**Titanium-doped crystals, calculated maximum atomic spin moment, gap between filled and empty levels and distance to the site's neighbours**

Listed: maximum atomic spin moment, gap between filled and empty levels and distance to the site's neighbours of 13 titanium-doped crystals. All values were calculated with r2SCAN in the unnamed plane-wave code.

| crystal | crystal structure | defect | max. spin moment of an atom (μB) | gap between filled and empty levels (eV) | mean distance to neighbours (Å) |
|---|---|---|---|---|---|
| MgMnCr4Se8 | F-43m | Ti-doped, cell of 28 atoms | 4.4 | 0.116 | 2.61 |
| MnNiF6 | R-3 | Ti-doped, cell of 32 atoms | 2.7 | 1.805 | 1.87 |
| MgSe | zinc blende | Ti-doped, cell of 54 atoms | 1.6 | 0.888 | 2.60 |
| ZnS | P6_3mc | Ti-doped, cell of 48 atoms | 1.5 | 0.620 | 2.44 |
| CdGeP2 | I-42d | Ti-doped, cell of 32 atoms | 1.3 | 0.663 | 2.48 |
| AlBiO3 | R3c | Ti-doped, cell of 40 atoms | 0.8 | 0.940 | 2.18 |
| In2Si2O7 | C2/m | Ti-doped, cell of 44 atoms | 0.8 | 0.436 | 2.08 |
| Bi2SiO5 | Cmc2_1 | Ti-doped, cell of 32 atoms | 0.7 | 0.831 | 2.19 |
| Nb2Cu3O8 | P-1 | Ti-doped, cell of 26 atoms | 0.7 | 0.249 | 2.01 |
| LaVO4 | P2_1/c | Ti-doped, cell of 24 atoms | 0.6 | 0.910 | 1.83 |
| ScAlInN3 | P-3m1 | Ti-doped, cell of 48 atoms | 0.5 | 0.000 | 2.18 |
| LuVO4 | I4_1/a | Ti-doped, cell of 24 atoms | 0.2 | 0.000 | 1.83 |
| ScVO4 | I4_1/amd | Ti-doped, cell of 48 atoms | 0.2 | 0.085 | 1.80 |

The maximum atomic spin moment and the distance to the site's neighbours tend to increase together. Against the tendency, the distance to the site's neighbours of Ti-doped MnNiF6 is smaller than that of Ti-doped Bi2SiO5 (1.87 Å against 2.19 Å), although Ti-doped MnNiF6 has the larger maximum atomic spin moment (2.7 μB against 0.7 μB). Split by whether they contain vanadium, the crystals give mean distances to the site's neighbours of 1.82 Å (3 crystals) and 2.26 Å (the rest).